## Lattice parameter b and lattice parameter a for a set of crystals of space group P2/m that contain nitrogen

The lattice parameter b and lattice parameter a listed here for 7 crystals of space group P2/m that contain nitrogen are calculated values. We obtained them with LDA in Quantum ESPRESSO 7.5. Keep in mind that these calculations say nothing about whether each crystal can be made. Some have never been made and exist only on paper.

| crystal | b (Å) | a (Å) |
|---|---|---|
| HfNb2VN4 | 3.06 | 5.25 |
| HfTaNb2N4 | 3.11 | 5.36 |
| TiNbN2 | 3.00 | 5.26 |
| TaNbN2 | 3.08 | 5.34 |
| SrCaBrN | 3.73 | 6.46 |
| Sc2AlInN4 | 3.13 | 5.30 |
| YAlIn2N4 | 3.26 | 5.51 |

As a rule, the lattice parameter a is larger where the lattice parameter b is larger. This is a tendency, not a strict law. HfNb2VN4 and TiNbN2 go against this tendency. HfNb2VN4 has the larger lattice parameter b of the two (3.06 Å against 3.00 Å), yet its lattice parameter a (5.25 Å) is smaller than that of TiNbN2 (5.26 Å). If you separate the 4 crystals that contain niobium from the others, their mean lattice parameter b is 3.06 Å, against 3.37 Å for the remainder.